For 8 films with (110) faces that contain molybdenum, I calculated the net spin moment per atom and density of states near the Fermi level with PBE, using GPAW. The values are collected below.

<table>
<tr><th>crystal</th><th>crystal structure</th><th>film</th><th>net moment per atom (μB)</th><th>DOS within 0.2 eV of the Fermi level (states/eV per atom)</th></tr>
<tr><td>Ta2CoMo(110)</td><td>Heusler</td><td>6.7 Å</td><td>0.1</td><td>1.010</td></tr>
<tr><td>FeMo(110)</td><td>–</td><td>9 Å, Fe at the surface</td><td>1.3</td><td>1.040</td></tr>
<tr><td>CoPtMo2Si2(110)</td><td>–</td><td>8 Å, Pt at the surface</td><td>0.2</td><td>0.534</td></tr>
<tr><td>TiFe2Mo(110)</td><td>P4/mmm</td><td>8.3 Å</td><td>0.4</td><td>1.145</td></tr>
<tr><td>CoMoSi(110)</td><td>half-Heusler</td><td>3.9 Å</td><td>0.1</td><td>1.147</td></tr>
<tr><td>FeNiPtMo(110)</td><td>P4mm</td><td>5.7 Å</td><td>0.8</td><td>1.008</td></tr>
<tr><td>NiMoSi(110)</td><td>half-Heusler</td><td>7.9 Å</td><td>0.2</td><td>1.073</td></tr>
<tr><td>TiCoMo2Si2(110)</td><td>–</td><td>8 Å, Ti at the surface</td><td>0.1</td><td>0.789</td></tr>
</table>

Ta2CoMo(110) and FeNiPtMo(110) have nearly the same density of states near the Fermi level (1.010 states/eV per atom and 1.008 states/eV per atom), but clearly different net spin moments per atom (0.1 μB and 0.8 μB). In this set of crystals, the density of states near the Fermi level and the net spin moment per atom do not appear to be related in any clear way. For the 3 crystals that contain iron, the net spin moment per atom averages 0.8 μB. The remaining crystals average 0.1 μB.